Calculations with the unnamed plane-wave code at the HISS level supply the band gaps of the 16 crystals that contain silver assembled in the table. The geometries entering these calculations stem from an earlier relaxation with r2SCAN. Mean atomic masses are included for reference and follow from the formulas rather than from any calculation.

| crystal | structure | band gap (eV) | mean atomic mass (u) |
|---|---|---|---|
| AlAgO2 | R-3m | 3.58 | 41.71 |
| CdAg2GeSe4 | I-42m | 1.23 | 89.58 |
| GaCd2AgSeS3 | Cm | 2.39 | 72.20 |
| In2Ni3Ag | P6/mmm | 0.00 | 85.60 |
| LiTa2AgSe6 | R3 | 1.42 | 95.05 |
| CdAg2SnSe4 | I-42m | 1.07 | 95.34 |
| ZrAg5 | P4/mmm | 0.00 | 105.10 |
| GaAgSiSe4 | I-4 | 3.19 | 74.51 |
| AgAu3 | I4/mmm | 0.00 | 174.69 |
| ScAl2Ag3O6 | C2/m | 3.66 | 43.21 |
| CdAg2SiSe4 | I-42m | 1.78 | 84.01 |
| AlAgO2 | P6_3/mmc | 3.62 | 41.71 |
| Ag2S3 | Fdd2 | 2.44 | 62.38 |
| Al3Ag | Pmmm | 0.00 | 47.20 |
| ScAgO2 | R-3m | 4.26 | 46.21 |
| In8Ag3Au | Pm-3m | 0.00 | 119.93 |

The data suggest that the mean atomic mass is generally lower in crystals whose band gap is larger. One pair that goes against it is LiTa2AgSe6 and Al3Ag. Although LiTa2AgSe6 has the larger band gap, 1.42 eV compared with 0.00 eV, its mean atomic mass of 95.05 u is higher than the 47.20 u of Al3Ag.